# Calculated defect formation energy and maximum gap near the Fermi level for point defects in crystals that contain caesium

For this report, 7 point defects in crystals that contain caesium were studied. Their defect formation energy and maximum gap near the Fermi level, as calculated with LDA in GPAW, are shown in the table.

| crystal | crystal structure | defect | defect formation energy (eV) | max. gap near the Fermi level (eV) |
|---|---|---|---|---|
| CsCl | Cmmm | Cl vacancy, −3% biaxial strain in the (110) plane, cell of 31 atoms | 4.8 | 4.24 |
| Cs2ICl | R-3m | Cl interstitial, cell of 29 atoms | 0.2 | 3.44 |
| CsPb2Br5 | I4/mcm | Cs vacancy, cell of 31 atoms | 5.0 | 2.85 |
| Cs4WSeO6 | P3 | Cs vacancy (site 4 of 4), cell of 35 atoms | 3.2 | 2.45 |
| CsPbBr3 | I4/mcm | Pb vacancy, cell of 29 atoms | 3.0 | 2.11 |
| Cs2SnCl6 | Fm-3m | Sn vacancy, cell of 35 atoms | 8.8 | 1.11 |
| CsICl2 | R-3m | Cl interstitial, cell of 33 atoms | 1.1 | 0.68 |

Knowing the defect formation energy of a crystal here does not say much about its maximum gap near the Fermi level. Among these crystals, the defect formation energy is highest for the Sn vacancy in Cs2SnCl6 (8.8 eV) and lowest for the Cl interstitial in Cs2ICl (0.2 eV). Here the defects carry no charge, and the energies assume that atoms are exchanged with the pure elements.